Calculated density of states near the Fermi level and Fermi velocity for crystals that contain lead

For 8 crystals that contain lead, the table gives density of states near the Fermi level and Fermi velocity. Everything in it was computed with PBEsol in Elk. Before these calculations, the structures had been relaxed with PBE, which is another method. Mean atomic mass is just worked out from the formula, so it isn't a computed result like the other columns.

```
crystal	structure	DOS within 0.2 eV of the Fermi level (states/eV per atom)	mean atomic mass (u)	mean Fermi velocity (×10⁵ m/s)
SrPbP	P-6m2	0.339	108.60	6.54
GeSn2Pb	Pmm2	0.172	129.31	6.17
SnPb	NiAs type	0.541	162.95	9.46
ZnPbSbP	Pmm2	0.177	106.33	4.35
Si3Pb	P3m1	0.192	72.86	3.91
Ge3Pb	P3m1	0.204	106.27	4.23
SnPb	I-4m2	0.586	162.95	11.53
SnPb	R-3m	0.541	162.95	12.66
```

SnPb (I-4m2) has the highest density of states near the Fermi level in the table (0.586 states/eV per atom), and GeSn2Pb has the lowest density of states near the Fermi level (0.172 states/eV per atom). Broadly, the crystals with a higher density of states near the Fermi level are the ones with a higher Fermi velocity, though there are exceptions. Si3Pb doesn't fit that tendency. Its density of states near the Fermi level is higher than that of GeSn2Pb (0.192 states/eV per atom against 0.172 states/eV per atom), yet its Fermi velocity is lower (3.91 ×10⁵ m/s against 6.17 ×10⁵ m/s). For the 4 crystals that contain tin, the mean density of states near the Fermi level is 0.460 states/eV per atom. For all the others it is 0.228 states/eV per atom.